Calculated transverse speed of sound, shear modulus and mean nearest-neighbour distance for crystals that contain copper

I ran PET-OMat-S calculations in UPET for 18 crystals that contain copper and collected their transverse speed of sound, shear modulus and mean nearest-neighbour distance in the table below.

```
crystal	transverse speed of sound (km/s)	shear modulus (GPa)	mean nearest-neighbour distance (Å)
HfZnCu2S4 (I-4)	2.03	21.30	2.34
Al5Cu4Au (Cm)	2.77	50.60	2.48
CoNiCu2 (I-4m2)	2.71	66.18	2.52
Ni2Cu3Ag (Pm)	2.43	54.78	2.52
Al4NiCuRhRu (Pm)	3.27	73.39	2.54
CoCu2Pt (P4mm)	2.44	74.07	2.55
Ti2CoCu (P4mm)	3.00	59.35	2.55
CrCu5 (Cmmm)	2.43	49.09	2.56
Cu3Ag (Pmmn)	1.77	29.19	2.58
Cu5W (P6_322)	2.06	46.22	2.59
Cu7Ge (Fm-3m)	2.17	41.07	2.59
Cu3Pb (R-3m)	1.34	18.74	2.64
CuPd2Sn (P3m1)	1.44	19.92	2.66
Al3Cu (C2/m)	2.74	29.99	2.67
Cu2AgPt (R-3m)	2.01	50.18	2.68
HfCuSn (P-62m)	2.15	49.45	2.73
NiCuAg2Au4Sn4 (C2/m)	1.27	18.01	2.74
CuAuPd4Sn2 (Amm2)	1.41	22.82	2.78
```

- Al4NiCuRhRu has the highest transverse speed of sound in the table, 3.27 km/s, and NiCuAg2Au4Sn4 has the lowest transverse speed of sound, 1.27 km/s.
- As a rule in this table, a higher transverse speed of sound goes together with a higher shear modulus.
- I note Al3Cu against Cu2AgPt as an exception: the transverse speed of sound is 2.74 km/s vs. 2.01 km/s, so the transverse speed of sound of Al3Cu is higher, while its shear modulus, 29.99 GPa, is lower than the 50.18 GPa I get for Cu2AgPt.
- I see the same break in the pattern for Al5Cu4Au compared with CoCu2Pt. Al5Cu4Au has a higher transverse speed of sound, 2.77 km/s to 2.44 km/s, while its shear modulus (50.60 GPa) is lower than that of CoCu2Pt (74.07 GPa).
- Averaged over the 3 crystals that contain aluminium, the transverse speed of sound is 2.93 km/s. For the rest it is 2.04 km/s.
- The transverse speed of sound is almost equal for HfZnCu2S4 and Cu5W, 2.03 km/s against 2.06 km/s, yet the shear modulus differs clearly, 21.30 GPa against 46.22 GPa.